Results for films that contain carbon: density of states near the Fermi level and work function

The following table holds the density of states near the Fermi level and work function of 11 films that contain carbon. All values come from calculations with PBE in CP2K. The structures come from a prior relaxation with PBEsol.

```
crystal         crystal structure                    film  DOS within 0.2 eV of the Fermi level (states/eV per atom)  work function (eV)
Nb4C3(11-20)                 R-3m                   6.2 Å                                                      0.632               3.624
Ta3CN2(010)                  Amm2                  13.5 Å                                                      0.352               4.678
HfNb2CN2(001)                Immm                  14.1 Å                                                      0.371               3.276
MoSi2C3(010)                 Imm2                   9.6 Å                                                      0.342               5.254
TaNbC2(11-20)                R-3m                   7.9 Å                                                      0.476               4.031
V2SiC(11-20)                 R-3m                   7.2 Å                                                      0.901               3.946
Hf2TiMoC4(010)               C2/m                   4.7 Å                                                      0.519               3.789
TiNbAlC(11-20)              P-3m1                   4.6 Å                                                      0.727               3.663
Nb2C(100)                    Pnma                  21.7 Å                                                      0.485               3.307
Hf3W2C5(001)                    –  12 Å, W at the surface                                                      0.524               3.944
MoC(110)              zinc blende                   9.9 Å                                                      0.586               4.826
```

The work function is largest for MoSi2C3(010), at 5.254 eV, and smallest for HfNb2CN2(001), at 3.276 eV. In this table the work function and the density of states near the Fermi level show no clear relation. Close values of the work function (3.946 eV for V2SiC(11-20), 3.944 eV for Hf3W2C5(001)) do not bring close values of the density of states near the Fermi level, which are 0.901 states/eV per atom and 0.524 states/eV per atom. The 5 crystals that contain niobium have a mean work function of 3.580 eV, and the others have one of 4.406 eV.